**Crystals that contain scandium: formation energy, longitudinal speed of sound, minimum optical phonon frequency and shear modulus**

The table lists the formation energy, longitudinal speed of sound, minimum optical phonon frequency and shear modulus of 14 crystals that contain scandium. All values were calculated with SevenNet-0 in SevenNet 0.13.0.

| crystal | formation energy (eV/atom) | longitudinal speed of sound (km/s) | min. optical phonon at Γ (cm⁻¹) | shear modulus (GPa) |
|---|---|---|---|---|
| Sc6GaInN8 (C2/m) | -1.46 | 8.081 | 113.7 | 104 |
| ScZn2Al3O8 (R-3m) | -2.70 | 7.981 | 165.4 | 81 |
| YSc4InN6 (C2/m) | -1.55 | 7.731 | 133.5 | 94 |
| ScGaO3 (R32) | -2.68 | 7.710 | 159.1 | 76 |
| Sc4N3F3 (C2) | -2.53 | 7.034 | 128.8 | 45 |
| LiScO2 (Pnma) | -2.98 | 6.989 | 101.1 | 40 |
| Sc3InO6 (Pm) | -2.96 | 6.885 | 97.3 | 45 |
| Y6ScInN8 (C2/m) | -1.50 | 6.742 | 87.6 | 83 |
| BaCaScNbO6 (R3) | -3.09 | 6.724 | 116.5 | 69 |
| Y3ScGa2N6 (C2/m) | -1.15 | 6.326 | 67.3 | 47 |
| Sc2Os2O7 (Fd-3m) | -2.04 | 6.213 | 84.1 | 71 |
| Ba3Sc2HfO9 (P-3m1) | -3.03 | 5.791 | 80.2 | 62 |
| ScInCu2O4 (P2/m) | -1.79 | 5.691 | 35.1 | 32 |
| LuScPCl (R3m) | -1.55 | 3.418 | 103.3 | 24 |

The longitudinal speed of sound of Sc6GaInN8 is the highest in this set, at 8.081 km/s. At the other end, LuScPCl has a longitudinal speed of sound of 3.418 km/s. The minimum optical phonon frequency generally increases with the longitudinal speed of sound. This holds for most, though not necessarily all, of the crystals. The trend does not hold for Y3ScGa2N6 and LuScPCl. Y3ScGa2N6 has a higher longitudinal speed of sound than LuScPCl (6.326 km/s and 3.418 km/s). Its minimum optical phonon frequency of 67.3 cm⁻¹ is still lower than the 103.3 cm⁻¹ of LuScPCl.